Computed surface energy, electron affinity and ionisation energy for films with (010) faces that contain antimony

The table below gives the surface energy, electron affinity and ionisation energy for 17 films with (010) faces that contain antimony, all of them calculated with PBE in VASP.

```json
[
  {"crystal": "AlGaSbAs(010)", "crystal structure": "Cm", "film": "4.2 Å", "surface energy (J/m²)": 0.41, "electron affinity (eV)": 3.703, "ionisation energy (eV)": 5.34},
  {"crystal": "Al2GaSbAs2(010)", "crystal structure": "Cm", "film": "4.2 Å", "surface energy (J/m²)": 0.46, "electron affinity (eV)": 3.623, "ionisation energy (eV)": 5.33},
  {"crystal": "Al3InSb2P2(010)", "crystal structure": "Cm", "film": "8.4 Å", "surface energy (J/m²)": 0.55, "electron affinity (eV)": 4.060, "ionisation energy (eV)": 5.18},
  {"crystal": "Ga5SbAs4(010)", "crystal structure": "Cm", "film": "4.1 Å", "surface energy (J/m²)": 0.40, "electron affinity (eV)": 3.793, "ionisation energy (eV)": 5.13},
  {"crystal": "InSbTe3(010)", "crystal structure": "Cc", "film": "12.2 Å", "surface energy (J/m²)": 0.13, "electron affinity (eV)": 4.209, "ionisation energy (eV)": 5.09},
  {"crystal": "Sb2Te2S(010)", "crystal structure": "C2/m", "film": "8.3 Å", "surface energy (J/m²)": 0.14, "electron affinity (eV)": 3.946, "ionisation energy (eV)": 5.00},
  {"crystal": "GaAlSb2(010)", "crystal structure": "Cm", "film": "4.4 Å", "surface energy (J/m²)": 0.41, "electron affinity (eV)": 3.815, "ionisation energy (eV)": 4.98},
  {"crystal": "Ga3SbAsP(010)", "crystal structure": "Cm", "film": "8.2 Å", "surface energy (J/m²)": 0.52, "electron affinity (eV)": 3.905, "ionisation energy (eV)": 4.92},
  {"crystal": "Sb4Te5Se(010)", "crystal structure": "C2/m", "film": "8.5 Å", "surface energy (J/m²)": 0.23, "electron affinity (eV)": 4.065, "ionisation energy (eV)": 4.91},
  {"crystal": "Al5GaSb6(010)", "crystal structure": "Cm", "film": "6.6 Å", "surface energy (J/m²)": 0.58, "electron affinity (eV)": 4.753, "ionisation energy (eV)": 4.82},
  {"crystal": "GaIn3Sb4(010)", "crystal structure": "Cm", "film": "4.6 Å", "surface energy (J/m²)": 0.29, "electron affinity (eV)": 3.816, "ionisation energy (eV)": 4.82},
  {"crystal": "Ga3Sb2As(010)", "crystal structure": "Imm2", "film": "6.4 Å", "surface energy (J/m²)": 0.50, "electron affinity (eV)": 4.642, "ionisation energy (eV)": 4.80},
  {"crystal": "In3SbAsP(010)", "crystal structure": "Imm2", "film": "4.4 Å", "surface energy (J/m²)": 0.34, "electron affinity (eV)": 3.821, "ionisation energy (eV)": 4.78},
  {"crystal": "GaIn2Sb2As(010)", "crystal structure": "Cm", "film": "9.0 Å", "surface energy (J/m²)": 0.39, "electron affinity (eV)": 3.909, "ionisation energy (eV)": 4.70},
  {"crystal": "Ga2InSb3(010)", "crystal structure": "Imm2", "film": "13.5 Å", "surface energy (J/m²)": 0.42, "electron affinity (eV)": 4.016, "ionisation energy (eV)": 4.48},
  {"crystal": "Ga2SbAs(010)", "crystal structure": "Pmc2_1", "film": "21.9 Å", "surface energy (J/m²)": 0.39, "electron affinity (eV)": 4.403, "ionisation energy (eV)": 4.44},
  {"crystal": "Na4VSbAs4(010)", "crystal structure": "I222", "film": "14.0 Å", "surface energy (J/m²)": 0.46, "electron affinity (eV)": 3.671, "ionisation energy (eV)": 3.72}
]
```

Of the crystals in the table, Al5GaSb6(010) has the highest surface energy, 0.58 J/m², and InSbTe3(010) has the lowest, 0.13 J/m². Across this set, the ionisation energy does not follow the surface energy in any clear way. Splitting the table, the 3 crystals that contain tellurium average 0.17 J/m² in surface energy, while the others average 0.44 J/m².